Band gap, electron affinity and ionisation energy of films with (001) faces

SCAN calculations in VASP give the band gap, electron affinity and ionisation energy of the 9 films with (001) faces listed here. The crystal structures come from an earlier relaxation with PBEsol.

```
crystal        crystal structure                    film  band gap (eV)  electron affinity (eV)  ionisation energy (eV)
TaAlO4(001)                    –  10 Å, O at the surface            3.4                     3.7                    7.13
TiO2(001)                   Pnma                   9.0 Å            3.0                     3.9                    6.92
ZrO2(001)               I4_1/amd                  10.7 Å            3.7                     2.5                    6.19
Zr3Se2O4(001)                  –  8 Å, Se at the surface            1.1                     5.0                    6.16
LiBr(001)              rock salt                  10.8 Å            5.8                     1.1                    6.94
KF(001)                rock salt                   5.3 Å            5.9                     0.4                    6.34
SnTe(001)              rock salt                   9.4 Å            0.2                     3.9                    4.04
Sn3Se2O4(001)                  –  8 Å, Se at the surface            0.9                     5.3                    6.19
YNbO4(001)                  P2/c                   7.9 Å            4.0                     3.5                    7.52
```

In most cases, the crystals with the larger band gap have the smaller electron affinity. Zr3Se2O4(001) and SnTe(001) run against this: Zr3Se2O4(001) has the larger band gap (1.1 eV against 0.2 eV), yet its electron affinity is larger (5.0 eV against 3.9 eV). Averaged over the 6 crystals that contain oxygen, the electron affinity is 4.0 eV, against 1.8 eV for the others.